## Maximum shift of a host atom, defect formation energy and gap between filled and empty levels of point defects in crystals that contain hafnium

The table lists the maximum shift of a host atom, defect formation energy and gap between filled and empty levels of 10 point defects in crystals that contain hafnium, calculated with PBE in VASP.

<table>
<tr><th>crystal</th><th>crystal structure</th><th>defect</th><th>max. shift of a host atom (Å)</th><th>defect formation energy (eV)</th><th>gap between filled and empty levels (eV)</th></tr>
<tr><td>Hf2TiVO8</td><td>P2/m</td><td>V-on-Hf antisite, cell of 24 atoms</td><td>0.2</td><td>3.617</td><td>0.07</td></tr>
<tr><td>ZrHfO4</td><td>Pc</td><td>Hf interstitial, cell of 25 atoms</td><td>0.3</td><td>4.989</td><td>0.26</td></tr>
<tr><td>HfSi2SnO8</td><td>Cmm2</td><td>O vacancy (site 3 of 4), cell of 23 atoms</td><td>0.7</td><td>4.296</td><td>2.26</td></tr>
<tr><td>Ba2ZrHfO6</td><td>P4/mmm</td><td>Ba vacancy, cell of 29 atoms</td><td>0.1</td><td>8.145</td><td>0.00</td></tr>
<tr><td>HfGe2SnO8</td><td>I-4</td><td>H interstitial, cell of 25 atoms</td><td>0.3</td><td>1.459</td><td>0.00</td></tr>
<tr><td>Zr2HfTiO8</td><td>I-4</td><td>Zr vacancy (4-fold site), cell of 23 atoms</td><td>1.3</td><td>13.568</td><td>2.99</td></tr>
<tr><td>Li2HfF6</td><td>P-31m</td><td>Hf-on-Li antisite, cell of 27 atoms</td><td>0.9</td><td>5.512</td><td>0.74</td></tr>
<tr><td>HfSnO4</td><td>F-43m</td><td>Hf vacancy, cell of 23 atoms</td><td>0.1</td><td>17.571</td><td>0.00</td></tr>
<tr><td>ZrHfTi2O8</td><td>I-4m2</td><td>O vacancy (site 2 of 2), cell of 35 atoms</td><td>0.2</td><td>5.838</td><td>0.61</td></tr>
<tr><td>Hf2TiSiO8</td><td>Cmm2</td><td>O vacancy (site 2 of 4), cell of 23 atoms</td><td>0.5</td><td>5.641</td><td>0.04</td></tr>
</table>

A larger maximum shift of a host atom generally goes with a larger gap between filled and empty levels in this set. The O vacancy in Hf2TiSiO8 and the O vacancy in ZrHfTi2O8 depart from this tendency. The O vacancy in Hf2TiSiO8 has the larger maximum shift of a host atom (0.5 Å against 0.2 Å), yet its gap between filled and empty levels (0.04 eV) is smaller than that of the O vacancy in ZrHfTi2O8 (0.61 eV). The energies given are for neutral defects, where atoms are exchanged with the pure elements.